## Band gap, elastic constant C44 and shear modulus calculated for crystals of space group R3m

We report here the band gap, elastic constant C44 and shear modulus of 8 crystals of space group R3m, as calculated at the PBE level in the unnamed plane-wave code.

| crystal | band gap (eV) | C44 (GPa) | shear modulus (GPa) |
|---|---|---|---|
| Mg4TeSe3 | 1.539 | 13 | 15.05 |
| GaIn4Sb5 | 0.000 | 18 | 20.18 |
| Zn2TeSe | 0.481 | 21 | 24.24 |
| V2MnCoBi2 | 0.266 | 50 | 30.37 |
| V2MnCoSb2 | 0.171 | 70 | 58.89 |
| V2MnCoAs2 | 0.175 | 81 | 82.66 |
| AlInO3 | 2.050 | 101 | 85.78 |
| Sc3AlGaN5 | 0.753 | 102 | 120.01 |

Values of the shear modulus range from 15.05 GPa for Mg4TeSe3 to 120.01 GPa for Sc3AlGaN5. Ranking the crystals by shear modulus gives precisely the same order as ranking them by elastic constant C44, with no exceptions. The shear modulus diminishes with each step down the group in the series V2MnCoAs2 82.66 GPa, V2MnCoSb2 58.89 GPa, V2MnCoBi2 30.37 GPa, in which all other elements are kept the same. Measured band gaps are usually larger than those calculated with PBE.